## Crystals that contain nitrogen: volume per atom and density

The table lists volume per atom and density for 10 crystals that contain nitrogen. All values were calculated at the PBEsol+D3 level with GPAW.

| crystal | structure | volume per atom (Å³) | density (g/cm³) |
|---|---|---|---|
| InN | zinc blende | 15.2 | 7.0 |
| Ga4SbN3 | P-43m | 15.1 | 6.1 |
| GaN | zinc blende | 11.7 | 5.9 |
| Ga4AsN3 | P-43m | 14.0 | 5.9 |
| Ga4AsPN2 | I-42m | 16.1 | 5.3 |
| GaBN2 | P-4m2 | 8.5 | 5.3 |
| GaAlN2 | Pmn2_1 | 11.1 | 4.7 |
| BN | zinc blende | 5.8 | 3.5 |
| AlN | zinc blende | 10.4 | 3.3 |
| B2PN | P-4m2 | 8.5 | 3.2 |

Of all entries, InN has the highest density, at 7.0 g/cm³, and B2PN the lowest, at 3.2 g/cm³. The data show a general tendency for density to increase as volume per atom increases.

One exception: volume per atom is 16.1 Å³ for Ga4AsPN2 and 15.1 Å³ for Ga4SbN3, while density is 5.3 g/cm³ for Ga4AsPN2 and 6.1 g/cm³ for Ga4SbN3, so the density of Ga4AsPN2 is lower despite its larger volume per atom. Density follows from two quantities: the mean atomic mass and the volume per atom. In units of u and Å³, their ratio times 1.6605 is the density in g/cm³. Density neither rises nor falls consistently down the group in the series BN 3.5 g/cm³, AlN 3.3 g/cm³, GaN 5.9 g/cm³, InN 7.0 g/cm³. Crystals that contain boron (3 entries) have a mean density of 4.0 g/cm³, the others one of 5.5 g/cm³.